The 12 crystals of two elements in the table below are compared by their density of states near the Fermi level and Fermi velocity. Every entry is a calculated value, obtained with PBEsol+D3(BJ) as implemented in GPAW.

```
crystal     structure  DOS within 0.2 eV of the Fermi level (states/eV per atom)  mean Fermi velocity (×10⁵ m/s)
LaHg3      Cu3Au type                                                       1.07                            3.90
CsN2           I4/mmm                                                       0.59                            4.02
ZnSe        rock salt                                                       0.28                            5.29
SrN2           I4/mmm                                                       0.48                            5.41
SrHg        CsCl type                                                       0.58                            6.63
BP          NiAs type                                                       0.26                           10.45
LiCd            Fd-3m                                                       0.31                           10.77
BP          rock salt                                                       0.37                           10.82
Al2Cu    antifluorite                                                       0.27                           11.51
LiAl3      Cu3Au type                                                       0.32                           11.57
AlAu2          I4/mmm                                                       0.23                           11.72
MgAg        CsCl type                                                       0.26                           13.39
```

- The spread in density of states near the Fermi level is bounded by AlAu2, at 0.23 states/eV per atom, and LaHg3, at 1.07 states/eV per atom.
- The table points to an inverse tendency: the density of states near the Fermi level mostly declines as the Fermi velocity grows.
- The tendency does not hold everywhere. For LiAl3, the Fermi velocity is 11.57 ×10⁵ m/s, above the 10.45 ×10⁵ m/s of BP (NiAs type), but the density of states near the Fermi level of LiAl3, 0.32 states/eV per atom, is higher than that of BP (NiAs type), 0.26 states/eV per atom.